The table below lists the density of states near the Fermi level and work function of 13 films that contain titanium, all of which were calculated with PBEsol in SIESTA 5.4.2. The crystal structures used here had already been relaxed with r2SCAN before these calculations were carried out.

| crystal | crystal structure | film | DOS within 0.2 eV of the Fermi level (states/eV per atom) | work function (eV) |
|---|---|---|---|---|
| TiNiGe2(100) | Pmn2_1 | 3.9 Å | 0.57 | 4.372 |
| Ti4Al3(0001) | P6_3/m | 6.7 Å | 1.25 | 4.008 |
| Hf2TiC3(110) | I4/mmm | 11.3 Å | 0.15 | 4.090 |
| ZrHf3Ti2N6(100) | C2/m | 4.7 Å | 0.60 | 3.073 |
| TiAlN2(11-20) | R-3m | 7.2 Å | 0.39 | 3.610 |
| HfTiNbN3(11-20) | P3m1 | 6.2 Å | 0.49 | 3.021 |
| TiAlNi2(110) | Heusler | 8.2 Å | 0.70 | 3.990 |
| Ti2N(110) | rutile | 13.9 Å | 0.75 | 2.977 |
| TiFeO3(0001) | R-3 | 9.2 Å | 0.48 | 3.945 |
| Ti2NbN3(001) | I4/mmm | 12.8 Å | 0.47 | 3.150 |
| TiMoN2(10-10) | P-3m1 | 7.4 Å | 0.56 | 4.072 |
| TiNbC2(11-20) | R-3m | 6.2 Å | 0.60 | 3.574 |
| TiNiSiGe(100) | Pmn2_1 | 7.7 Å | 0.53 | 4.192 |

The two ends of the range of density of states near the Fermi level are Ti4Al3(0001), with the highest density of states near the Fermi level of 1.25 states/eV per atom, and Hf2TiC3(110), with the lowest density of states near the Fermi level of 0.15 states/eV per atom. The density of states near the Fermi level does not follow the work function in any obvious pattern across this set of crystals. Taking only the 3 crystals that contain aluminium, the mean density of states near the Fermi level is 0.78 states/eV per atom, while for the remaining crystals it is 0.52 states/eV per atom. Although the work function of Ti4Al3(0001) (4.008 eV) is almost equal to that of TiAlNi2(110) (3.990 eV), the two crystals differ clearly in density of states near the Fermi level, with 1.25 states/eV per atom and 0.70 states/eV per atom.